The values of minimum direct gaps shown here for 11 crystals of three elements were obtained from calculations with WC, run in FLEUR MaX-R8.1. The geometries of the crystals come from an earlier relaxation with PBE+D3(BJ). The mean atomic mass in the table comes from the formula of each crystal rather than from the calculations.

```
crystal   structure  minimum direct gap (eV)  mean atomic mass (u)
TiBrN          Pmmn                      0.5                 47.26
ZnSiN2          R3m                      0.7                 30.37
ZrPtS4         P2/m                      0.7                 69.09
Ga4Se3S        P3m1                      0.8                 68.48
ZrHf3S8       P-3m1                      0.8                 73.60
Ti2CO2        I-4m2                      0.8                 27.95
Hf5Se8S2       P3m1                      1.1                105.89
W2SeS3         P3m1                      1.4                 90.47
HfSeS          P3m1                      1.5                 96.51
BiIO         P4/nmm                      1.8                117.29
MgIBr          P3m1                      3.1                 77.04
```

There is a general tendency for a higher mean atomic mass to go with a larger minimum direct gap. A departure from this pattern is seen for Hf5Se8S2 and MgIBr. Their mean atomic masses are 105.89 u and 77.04 u, so Hf5Se8S2 has the higher mean atomic mass, but the minimum direct gaps are 1.1 eV and 3.1 eV, so the minimum direct gap of Hf5Se8S2 is smaller. Here, too, the tendency does not hold. For ZrPtS4, the mean atomic mass is higher than for Ti2CO2 (69.09 u and 27.95 u), whereas the minimum direct gap is smaller (0.7 eV and 0.8 eV). Among these crystals, MgIBr has the largest minimum direct gap, 3.1 eV, and TiBrN has the smallest, 0.5 eV.